**Sulfur interstitials in crystals that contain sulfur: maximum shift of a host atom and defect formation energy**

The table lists 12 sulfur interstitials in crystals that contain sulfur with their maximum shift of a host atom and defect formation energy. We calculate all values with MACE-MPA-0 in MACE.

```
crystal       crystal structure                                                                   defect  max. shift of a host atom (Å)  defect formation energy (eV)
Hf2S                   P6_3/mmc                                         S interstitial, cell of 25 atoms                           0.13                        -1.385
LiTi2SbS6                    R3                                         S interstitial, cell of 31 atoms                           0.96                         0.698
Cr2FeS4                  spinel                                         S interstitial, cell of 29 atoms                           1.13                         1.216
RbLuS2                     R-3m                                         S interstitial, cell of 29 atoms                           1.04                         1.329
MgSnS2                     Pmmm                                         S interstitial, cell of 25 atoms                           0.61                         1.448
KLuS2                      R-3m                                         S interstitial, cell of 29 atoms                           1.04                         1.479
NaLuS2                     R-3m                                         S interstitial, cell of 29 atoms                           1.02                         1.586
ZnCu2SnSe2S2               Fmm2                                         S interstitial, cell of 33 atoms                           1.07                         1.641
Li2S                     I4/mmm  S interstitial, −1% biaxial strain in the (001) plane, cell of 49 atoms                           1.01                         1.734
GaInCu2S4                   I-4                                         S interstitial, cell of 33 atoms                           0.88                         1.815
ZnGa2S4                     I-4                                         S interstitial, cell of 36 atoms                           1.20                         1.904
PbS                   rock salt                                         S interstitial, cell of 33 atoms                           0.98                         2.620
```

The maximum shift of a host atom of the S interstitial in ZnGa2S4 is 1.20 Å. This is the largest value here. The smallest value belongs to the S interstitial in Hf2S, at 0.13 Å. The maximum shift of a host atom neither rises nor falls in any clear way with the defect formation energy here. Here the defects are neutral. We give their energies for atoms exchanged with the pure elements.